Table of ionisation energy and minimum direct gap for films with (110) faces

The table below lists the ionisation energy and minimum direct gap of 15 films with (110) faces, calculated with HSEsol in VASP 6.6.1. The geometries used here were obtained from an earlier relaxation with r2SCAN.

| crystal | crystal structure | film | ionisation energy (eV) | minimum direct gap (eV) |
|---|---|---|---|---|
| SiGe(110) | zinc blende | 9.8 Å, H-capped | 4.9 | 1.652 |
| InAgSe2(110) | I-42d | 4.3 Å | 6.6 | 2.859 |
| Ga2GeS(110) | I-42d | 15.8 Å | 5.3 | 1.606 |
| InCuSe2(110) | I-42d | 8.1 Å | 5.8 | 1.545 |
| AlAs(110) | zinc blende | 18.1 Å | 5.8 | 2.180 |
| BiVO4(110) | I4_1/amd | 10.3 Å | 8.6 | 3.784 |
| CuI(110) | zinc blende | 19.0 Å | 5.7 | 2.727 |
| HfSi2C3(110) | Cmc2_1 | 14.9 Å | 4.1 | 1.039 |
| CdSiBi2(110) | I-42d | 4.6 Å | 4.9 | 0.821 |
| PbO2(110) | rutile | 7.1 Å | 8.8 | 1.319 |
| ZnSnSb2(110) | I-42d | 6.7 Å | 5.0 | 0.729 |
| MgSiAs2(110) | I-42d | 8.4 Å | 5.7 | 1.551 |
| GaCuS2(110) | I-42d | 7.5 Å | 6.2 | 2.626 |
| Hf2InPt2Sb(110) | I-42d | 4.5 Å | 4.2 | 0.317 |
| Ta2O5(110) | C2/c | 9.1 Å | 7.6 | 4.442 |

In terms of minimum direct gap, the extremes are Ta2O5(110) (4.442 eV) and Hf2InPt2Sb(110) (0.317 eV). The ionisation energy and the minimum direct gap broadly move together: crystals with a higher ionisation energy mostly show a larger minimum direct gap. For PbO2(110) and CuI(110) the pattern is reversed: PbO2(110) has the higher ionisation energy (8.8 eV vs 5.7 eV) but the smaller minimum direct gap (1.319 eV vs 2.727 eV). Averaged over the 3 crystals that contain oxygen, the minimum direct gap is 3.182 eV. The remaining crystals average 1.638 eV.